## Table of shear modulus, elastic constant C12 and minimum optical phonon frequency for crystals that contain scandium

The values below are shear modulus, elastic constant C12 and minimum optical phonon frequency of 11 crystals that contain scandium, computed with SevenNet-0 as implemented in SevenNet 0.13.0.

```
crystal     structure  shear modulus (GPa)  C12 (GPa)  min. optical phonon at Γ (cm⁻¹)
Sc2GaInSe6         R3                14.98       54.0                               41
NaScF4           R-3m                28.01       60.4                              122
Sc2SeO2        I4/mmm                20.96       61.5                              -45
Sc3C2Br         P-3m1                47.02       74.3                               63
ScFeBi2O6          R3                39.78       78.7                               75
ScInCu2O4       P-3m1                32.94       79.0                               39
ScAlCd4O7    P6_3/mmc                25.10       94.2                               14
Y2ScAlO6        P-6m2                66.00      126.0                               97
Sc2AlInO6       P-6m2                66.26      157.8                             -118
ScTaMnCo         P4mm                28.92      159.5                              105
ScGaCuC2        P-4m2                38.90      166.1                               81
```

No clear tendency links the elastic constant C12 of these crystals to their minimum optical phonon frequency. Of all entries, NaScF4 has the highest minimum optical phonon frequency, 122 cm⁻¹, and Sc2AlInO6 the lowest, -118 cm⁻¹. Sc2AlInO6 and ScTaMnCo have nearly the same elastic constant C12, 157.8 GPa and 159.5 GPa, but clearly different minimum optical phonon frequency: -118 cm⁻¹ against 105 cm⁻¹. In this table, imaginary phonon frequencies are listed as negative numbers. Any such entry shows that the structure is unstable in its current form.